**Electron affinity, ionisation energy and band gap across films with (11-20) faces**

This covers 12 films with (11-20) faces. For each one the table gives electron affinity, ionisation energy and band gap, calculated with r2SCAN in VASP. The structures were relaxed first, with PBE. These calculations used them as they were.

```
crystal,crystal structure,film,electron affinity (eV),ionisation energy (eV),band gap (eV)
Al4Bi2SbP(11-20),P3m1,10.8 Å,3.77,4.8,1.0
Cs2O(11-20),–,"8 Å, Cs at the surface",1.06,1.9,0.8
Al2Ga2InAs5(11-20),R3m,8.2 Å,3.95,5.4,1.4
Li3LaSeC(11-20),P3m1,10.1 Å,1.69,2.9,1.2
KYS2(11-20),R-3m,8.1 Å,1.99,4.9,2.9
Pb5TeS4(11-20),R-3m,8.6 Å,3.30,4.9,1.6
GeTe(11-20),R3m,10.6 Å,4.21,5.0,0.8
SnPb4Se5(11-20),R-3m,8.7 Å,3.59,4.8,1.2
AlAs(11-20),wurtzite,10.1 Å,3.82,5.7,1.9
Rb2PdC2(11-20),P-3m1,10.9 Å,0.97,2.3,1.3
AlGa2As3(11-20),P3m1,8.1 Å,3.98,5.4,1.4
Ca2Zn2SeS3(11-20),P3m1,6.3 Å,2.56,5.4,2.9
```

The electron affinity ranges from 0.97 eV for Rb2PdC2(11-20) to 4.21 eV for GeTe(11-20). If you sort by electron affinity, the ionisation energy mostly rises along with it. A larger electron affinity tends to mean a higher ionisation energy. The trend breaks for Al4Bi2SbP(11-20) and Ca2Zn2SeS3(11-20). Their electron affinities are 3.77 eV and 2.56 eV, their ionisation energies 4.8 eV and 5.4 eV. So Al4Bi2SbP(11-20) has the larger electron affinity but a lower ionisation energy. The 4 crystals that contain aluminium have a mean electron affinity of 3.88 eV. The others average 2.42 eV.